### Computed distance to the site's neighbours, change in volume per atom and maximum gap near the Fermi level across point defects in crystals that contain bismuth

The table lists distance to the site's neighbours, change in volume per atom and maximum gap near the Fermi level for 7 point defects in crystals that contain bismuth, calculated with PBE in VASP.

| crystal | crystal structure | defect | mean distance to neighbours (Å) | change in volume (%) | max. gap near the Fermi level (eV) |
|---|---|---|---|---|---|
| ScFeBi2O6 | R3 | Mn-doped, cell of 40 atoms | 2.071 | 0.0 | 0.432 |
| BaMg2Bi2 | P-3m1 | La-doped, cell of 30 atoms | 3.434 | -1.1 | 0.510 |
| Bi2SeO2 | I4/mmm | Hf-doped, cell of 25 atoms | 2.079 | -1.3 | 0.678 |
| NaBiO3 | R-3 | Li-doped, cell of 30 atoms | 2.411 | -2.0 | 1.007 |
| NaBiTe2 | R-3m | Pb-doped, cell of 28 atoms | 3.240 | 0.0 | 1.074 |
| In3BiO6 | R3 | Sn-doped, cell of 30 atoms | 2.165 | 0.6 | 1.402 |
| CaBi2O4 | Imma | Ge-doped, cell of 28 atoms | 1.831 | -3.6 | 1.743 |

Of all entries, Ge-doped CaBi2O4 has the largest maximum gap near the Fermi level, 1.743 eV, and Mn-doped ScFeBi2O6 the smallest, 0.432 eV. No clear trend links distance to the site's neighbours to maximum gap near the Fermi level in this table.